**Computed lattice parameter b and lattice parameter a for crystals of space group P2 that contain oxygen**

Each of the 9 crystals of space group P2 that contain oxygen in the table was calculated with CHGNet 0.3.0 using the chgnet package, and the columns give their lattice parameter b and lattice parameter a.

```json
[
  {"crystal": "HfTiV2O8", "b (Å)": 5.45, "a (Å)": 5.44},
  {"crystal": "ZrHfNbMoO8", "b (Å)": 5.74, "a (Å)": 5.74},
  {"crystal": "SiCO4", "b (Å)": 4.48, "a (Å)": 5.01},
  {"crystal": "ZrHf2SiO8", "b (Å)": 5.61, "a (Å)": 4.73},
  {"crystal": "Hf2TiVO8", "b (Å)": 5.51, "a (Å)": 5.50},
  {"crystal": "HfNbV2O8", "b (Å)": 5.51, "a (Å)": 5.51},
  {"crystal": "Hf2WSiO8", "b (Å)": 5.59, "a (Å)": 4.67},
  {"crystal": "Hf2TiNbO8", "b (Å)": 5.60, "a (Å)": 5.60},
  {"crystal": "NbVIn2O8", "b (Å)": 5.80, "a (Å)": 4.87}
]
```

Knowing the lattice parameter b of a crystal in this table tells us little about its lattice parameter a. If we separate the 3 crystals that contain silicon from the others, their mean lattice parameter b is 5.23 Å against 5.60 Å.